## Calculated electron affinity, ionisation energy and band gap of films that contain germanium

Listed here are 12 films that contain germanium together with their electron affinity, ionisation energy and band gap. All values were obtained from r2SCAN calculations carried out in the unnamed plane-wave code. The calculations start from structures previously relaxed with PBE.

```
crystal            crystal structure              film  electron affinity (eV)  ionisation energy (eV)  band gap (eV)
Si2GeSn(11-20)                  P3m1   6.1 Å, H-capped                   3.119                   5.208           2.09
SiGe(10-10)                     R-3m   6.9 Å, H-capped                   3.342                   5.028           1.69
Ge2Sn(11-20)                   P-3m1   4.3 Å, H-capped                   3.347                   5.105           1.76
GeSn(110)                zinc blende   4.4 Å, H-capped                   3.414                   5.104           1.69
K2Au2GeSe4(010)                 Fddd            10.5 Å                   3.594                   5.331           1.74
Si3GeSn2C4(11-20)               P3m1             3.4 Å                   3.813                   4.866           1.05
Ge3Sn(11-20)                     R3m  10.6 Å, H-capped                   3.925                   4.570           0.65
Si3Ge3Sn2C2(010)                  Cm             3.8 Å                   4.018                   4.972           0.95
Si2GeC(110)                   Pmc2_1            15.1 Å                   4.301                   5.095           0.79
SiGe2Pb(010)                      Cm             4.2 Å                   4.323                   4.809           0.49
Ge3C(11-20)                    P-6m2             7.3 Å                   4.400                   4.576           0.18
Si2Ge5C3(11-20)                  R3m             6.9 Å                   4.408                   4.690           0.28
```

- A larger band gap tends to go with a higher ionisation energy, although the relation is not strict.
- Against this tendency, the ionisation energy of Si3GeSn2C4(11-20) is lower than that of Si2GeC(110), 4.866 eV as opposed to 5.095 eV, even though Si3GeSn2C4(11-20) has the larger band gap of the two (1.05 eV as opposed to 0.79 eV).
- At 5.331 eV, K2Au2GeSe4(010) has the highest ionisation energy in the table, and Ge3Sn(11-20), at 4.570 eV, has the lowest.